The following table contains calculated effective electron mass, mean nearest-neighbour distance and layer spacing for 11 sheets that contain tellurium. The calculations used r2SCAN+D3(BJ) as implemented in GPAW 26.7.0.

```
crystal      form  electron mass (mₑ)  mean nearest-neighbour distance (Å)  layer spacing (Å)
HgPbTe2  3 layers               0.083                                2.887              8.485
Bi2Te3   2 layers               0.101                                3.093             10.495
In2TeSe  3 layers               0.158                                2.735              8.662
BiTeCl   2 layers               0.179                                2.966              6.375
Ga2TeS   2 layers               0.207                                2.464              8.079
GaTe     3 layers               0.263                                2.544              8.517
BiTeI    2 layers               0.305                                3.116              7.069
GaTeCl   2 layers               0.308                                2.340              7.261
WTeSe    3 layers               0.364                                2.598              6.689
W2TeS3   2 layers               0.440                                2.452              6.269
MoTeSe   4 layers               0.598                                2.595              6.879
```

The layer spacing is largest for Bi2Te3, at 10.495 Å, and smallest for W2TeS3, at 6.269 Å. In general, the effective electron mass is smaller where the layer spacing is larger.

GaTeCl departs from this tendency: its layer spacing is larger than that of BiTeCl (7.261 Å against 6.375 Å), yet its effective electron mass is larger (0.308 mₑ against 0.179 mₑ). BiTeCl and W2TeS3 differ little in layer spacing, 6.375 Å compared with 6.269 Å, but considerably in effective electron mass, 0.179 mₑ compared with 0.440 mₑ.